A table of density, lattice parameter c and mean nearest-neighbour distance for crystals of the WC type

For 11 crystals of the WC type we list here the density, lattice parameter c and mean nearest-neighbour distance, which were obtained from calculations with rev-vdW-DF2, carried out in CP2K.

```
crystal,density (g/cm³),c (Å),mean nearest-neighbour distance (Å)
TiTa,10.690,4.8718,2.902
RuMo,11.112,4.4389,2.735
PtRu,16.756,4.4184,2.727
InN,7.831,2.9568,2.396
ScN,4.195,2.8171,2.274
NbN,8.091,2.8870,2.238
TaN,15.061,2.8826,2.224
WC,15.649,2.8373,2.198
WN,16.117,2.8983,2.192
MoN,8.934,2.8620,2.190
SiC,3.644,2.5710,2.095
```

Of the crystals listed, TiTa has the largest lattice parameter c, 4.8718 Å, and SiC the smallest, at 2.5710 Å. The mean nearest-neighbour distance broadly follows the lattice parameter c, so that crystals whose lattice parameter c is larger tend to have a mean nearest-neighbour distance that is larger too. A departure from this tendency is seen for WN and ScN. Of the two, WN has the larger lattice parameter c, 2.8983 Å compared with 2.8171 Å, whereas its mean nearest-neighbour distance, 2.192 Å, is smaller than the 2.274 Å of ScN. Grouping the crystals shows a mean lattice parameter c of 2.8840 Å for the 6 that contain nitrogen, set against 3.8275 Å for all the others.